**Change in volume per atom, maximum gap near the Fermi level and distance to the site's neighbours of zinc-doped crystals**

The table lists the change in volume per atom, maximum gap near the Fermi level and distance to the site's neighbours of 8 zinc-doped crystals, calculated with rev-vdW-DF2 in VASP.

| crystal | crystal structure | defect | change in volume (%) | max. gap near the Fermi level (eV) | mean distance to neighbours (Å) |
|---|---|---|---|---|---|
| SnBiSbTe4 | R3m | Zn-doped, cell of 28 atoms | -1.76 | 0.40 | 3.238 |
| Ge2Sb2Te5 | P-3m1 | Zn-doped, cell of 36 atoms | -1.64 | 0.47 | 3.042 |
| CdCl2 | R-3m | Zn-doped, cell of 36 atoms | -1.24 | 3.29 | 2.503 |
| GeSb4Te7 | P-3m1 | Zn-doped, cell of 36 atoms | -0.97 | 0.34 | 3.138 |
| YGe2SbTe5 | P3m1 | Zn-doped, cell of 36 atoms | -0.48 | 0.76 | 3.141 |
| MnPS3 | C2/m | Zn-doped, cell of 30 atoms | -0.02 | 0.85 | 2.570 |
| CrInCl2O2 | Pmm2 | Zn-doped, cell of 24 atoms | 0.60 | 1.07 | 2.260 |
| BN | P-6m2 | Zn-doped, +1% biaxial strain in the (0001) plane, cell of 36 atoms | 1.13 | 2.82 | 1.884 |

The largest maximum gap near the Fermi level in the table belongs to Zn-doped CdCl2, at 3.29 eV, and the smallest maximum gap near the Fermi level to Zn-doped GeSb4Te7, at 0.34 eV. Crystals with a larger maximum gap near the Fermi level tend to have a smaller distance to the site's neighbours. Zn-doped SnBiSbTe4 and Zn-doped GeSb4Te7 run against this tendency. Zn-doped SnBiSbTe4 has the larger maximum gap near the Fermi level of the two (0.40 eV against 0.34 eV), yet its distance to the site's neighbours is larger (3.238 Å against 3.138 Å). For the 4 crystals that contain tellurium, the mean maximum gap near the Fermi level is 0.49 eV. The remaining crystals average 2.01 eV.